# Minimum direct gap, elastic constant C44 and bulk modulus of crystals that contain phosphorus

Below you will find 13 crystals that contain phosphorus, each with its minimum direct gap, elastic constant C44 and bulk modulus as calculated in VASP with PBE.

```
crystal             minimum direct gap (eV)  C44 (GPa)  bulk modulus (GPa)
Cs2Na2PBr (P4mm)                       0.42       4.33                  12
NaSrIn3P4 (P-43m)                      0.27      11.46                  44
Sr4P2O (I4/mmm)                        1.29      28.37                  50
Al2SbP (P3m1)                          0.20      28.04                  61
AlGa5As5P (P3m1)                       0.49      33.91                  64
GaP (Pa-3)                             0.19      54.84                  72
Al2GaInP4 (R3m)                        1.24      37.23                  74
Al2AsP (R3m)                           2.11      38.26                  75
Al2AsP (P-4m2)                         1.49      55.62                  75
Al4GaP5 (I-4)                          2.09      61.42                  82
Li2NbPO6 (R3)                          3.27      17.98                  91
Zr4Co4Sb3P (P-43m)                     1.26      66.63                 141
Ti2AlNi2P (R3m)                        0.35      75.31                 143
```

On the whole, the elastic constant C44 goes up with the bulk modulus: where the bulk modulus is higher, the elastic constant C44 is mostly higher too. An example that does not fit is Li2NbPO6, whose bulk modulus of 91 GPa is higher than the 72 GPa of GaP, while its elastic constant C44, at 17.98 GPa, is lower than the 54.84 GPa of GaP. Of the crystals in the table, Ti2AlNi2P has the highest bulk modulus (143 GPa) and Cs2Na2PBr the lowest bulk modulus (12 GPa).